This table reports calculated mean nearest-neighbour distance and surface energy for 13 films that contain potassium. The calculations used MACE-MPA-0 in MACE.

```
crystal	crystal structure	film	mean nearest-neighbour distance (Å)	surface energy (J/m²)
KLuF4(11-20)	R-3m	7.7 Å	2.220	0.353
KEuAl2Au2(010)	Cm	4.9 Å	2.795	0.387
Rb2KCrF6(110)	Fm-3m	12.7 Å	2.202	0.387
KHg2(110)	Imma	6.7 Å	3.356	0.225
RbKIBr(110)	P4/mmm	6.9 Å	3.494	0.098
KMgSb(10-10)	P6_3mc	8.3 Å	3.014	0.342
KNdO2(11-20)	R-3m	7.2 Å	2.371	0.848
KTlO(010)	C2/m	7.2 Å	2.419	0.240
K2Ge2Pb2O7(10-10)	P-3	10.0 Å	1.977	0.544
KNaTe(001)	Pnma	13.9 Å	3.205	0.291
KNa2AuO2(001)	Pnnm	7.9 Å	2.196	0.550
KCdSb(100)	P4/nmm	19.2 Å	3.171	0.373
KNbS2(11-20)	P6_3/mmc	3.4 Å	2.606	0.674
```

The surface energy ranges from 0.098 J/m² for RbKIBr(110) to 0.848 J/m² for KNdO2(11-20). Crystals with a larger mean nearest-neighbour distance tend to have a lower surface energy. KCdSb(100) and KTlO(010) run counter to this trend. The mean nearest-neighbour distance is 3.171 Å for KCdSb(100) and 2.419 Å for KTlO(010), whereas the surface energy is 0.373 J/m² and 0.240 J/m², so that the surface energy of KCdSb(100) is higher despite its larger mean nearest-neighbour distance.